For 19 point defects in crystals that contain carbon I calculated the density of states near the Fermi level and change in volume per atom with PBEsol, using Quantum ESPRESSO 7.5, and collected the results in the table below.

| crystal | crystal structure | defect | DOS within 0.4 eV of the Fermi level (states/eV per atom) | change in volume (%) |
|---|---|---|---|---|
| Hf2CN | R-3m | 7.14% Ti | 0.233 | −1.13 |
| ZrHf2CN2 | I4mm | 10% Ti | 0.253 | −0.93 |
| HfTi2CN2 | P3m1 | 12.5% V | 0.367 | −0.83 |
| CrW2MoC4 | Pmm2 | 25% Re | 0.208 | −0.73 |
| TaVC2 | I4_1/amd | Mo-doped, cell of 32 atoms | 0.504 | −0.59 |
| MoSi4C5 | P3m1 | 5% N | 0.253 | −0.55 |
| Zr3CN2 | P-3m1 | O-doped, cell of 24 atoms | 0.306 | 0.06 |
| Hf4CN3 | R-3m | O-doped, cell of 32 atoms | 0.253 | 0.12 |
| Hf2Nb2CN3 | Pm | 16.7% O, −0.75% biaxial strain in the (001) plane | 0.284 | 0.28 |
| TaW2Mo2C5 | P3m1 | Nb-doped, cell of 40 atoms | 0.330 | 0.44 |
| Hf3TiC2N2 | R3m | 16.7% Zr | 0.260 | 0.47 |
| Si3C2 | R3m | 6.25% B | 0.177 | 1.06 |
| Tl2CO | P3m1 | F-doped, cell of 36 atoms | 0.218 | 1.37 |
| Hf3TiC4 | Cmmm | Zr-doped, cell of 32 atoms | 0.153 | 1.47 |
| Ti2Ta2NbC5 | R3m | 20% B | 0.303 | 1.75 |
| TiMoC2 | R-3m | Cl-doped, cell of 28 atoms | 0.400 | 4.08 |
| LaB2C2 | P4/mbm | 12.5% P | 0.218 | 5.41 |
| BAsC2 | Pmm2 | 25% O, +1% biaxial strain in the (100) plane | 0.006 | 11.81 |
| Nb2CN | P-6m2 | 25% Sb | 0.441 | 14.03 |

- Of all the entries, BAsC2 with 25% O has the lowest density of states near the Fermi level (0.006 states/eV per atom), while Mo-doped TaVC2 has the highest (0.504 states/eV per atom).
- In this table I can't see any clear relation between density of states near the Fermi level and change in volume per atom.
- Splitting the table helps here: 3 crystals contain tantalum, with a mean density of states near the Fermi level of 0.379 states/eV per atom, while the others average 0.252 states/eV per atom.